**Calculated density and volume per atom of crystals that contain lanthanum**

In the table below are the density and volume per atom of 14 crystals that contain lanthanum. These values were not taken from elsewhere but calculated by us with r2SCAN+D3(BJ)-ATM in the unnamed plane-wave code. Unlike the other columns, the mean atomic mass was not calculated but taken from the formula of each crystal.

```
crystal,density (g/cm³),mean atomic mass (u),volume per atom (Å³)
La5As4P (Immm),5.85,103,29.1
LaSe (rock salt),6.43,109,28.1
La4Se3S (Pm-3m),6.24,103,27.4
La2SeS (P4/mmm),6.04,97,26.7
LaGaAu (P6_3/mmc),9.57,135,23.5
La4N2O3 (Pnnm),6.71,70,17.4
La2O3 (P-3m1),6.64,65,16.3
LaNbO4 (I4_1/a),5.83,49,14.0
LaTaO4 (P2/c),7.75,64,13.7
KLaZrSnO6 (I4/mmm),5.89,48,13.6
KLaSn2O6 (P4/mmm),6.39,51,13.3
LaAlO3 (R-3c),6.56,43,10.8
LaAl2BiO6 (P4/mmm),7.75,50,10.7
LaYAl2O6 (P4/mmm),6.06,38,10.4
```

Among these crystals, La5As4P has the largest volume per atom, at 29.1 Å³, while LaYAl2O6 has the smallest, at 10.4 Å³. On the whole, crystals with a larger volume per atom also tend to have a higher mean atomic mass, although the trend is not without exceptions.

This tendency does not hold everywhere. La5As4P has a larger volume per atom than LaGaAu (29.1 Å³ against 23.5 Å³), yet its mean atomic mass of 103 u is lower than the 135 u of LaGaAu. Likewise, LaNbO4 does not follow the pattern when set beside KLaSn2O6. Its volume per atom is larger (14.0 Å³ compared with 13.3 Å³), while its mean atomic mass is lower (49 u compared with 51 u). The mean volume per atom of the 9 crystals that contain oxygen is 13.4 Å³. The crystals that remain have a mean volume per atom of 27.0 Å³.

It should be kept in mind that these calculations say nothing about whether every crystal listed can be synthesised, and some are known only from theory.